The table lists the gap between filled and empty levels, outward shift of the neighbours and maximum shift of a host atom of 6 point defects in crystals that contain silicon. All values were calculated with PBE in Quantum ESPRESSO.

| crystal | crystal structure | defect | gap between filled and empty levels (eV) | mean outward shift of neighbours (Å) | max. shift of a host atom (Å) |
|---|---|---|---|---|---|
| Zr2SiGeO8 | I-4 | Si-on-Zr antisite (site 2 of 2), cell of 24 atoms | 2.79 | 0.0 | 0.356 |
| TiSiO4 | Cmmm | O vacancy (next to 2 Si and 1 Ti), cell of 23 atoms | 0.43 | 0.3 | 0.340 |
| TiPtSi | I-4m2 | Pt vacancy, −0.8% biaxial strain in the (001) plane, cell of 23 atoms | 0.60 | -0.1 | 0.286 |
| Si3Ge3N8 | Pm | Si vacancy (site 3 of 3), cell of 27 atoms | 0.00 | 0.1 | 0.222 |
| Mg2SiGeN4 | Pc | N vacancy (site 4 of 4), cell of 31 atoms | 0.34 | 0.0 | 0.136 |
| SiC | P6_3mc | C vacancy (site 3 of 3), cell of 47 atoms | 0.11 | 0.0 | 0.071 |

At the two ends of the range of gap between filled and empty levels stood the Si-on-Zr antisite in Zr2SiGeO8 with 2.79 eV and the Si vacancy in Si3Ge3N8 with 0.00 eV. Where the gap between filled and empty levels was larger, the maximum shift of a host atom was mostly larger too. An example that did not follow was the Pt vacancy in TiPtSi against the O vacancy in TiSiO4. The gap between filled and empty levels was 0.60 eV for the Pt vacancy in TiPtSi and 0.43 eV for the O vacancy in TiSiO4, yet the maximum shift of a host atom of the Pt vacancy in TiPtSi (0.286 Å) was smaller than that of the O vacancy in TiSiO4 (0.340 Å).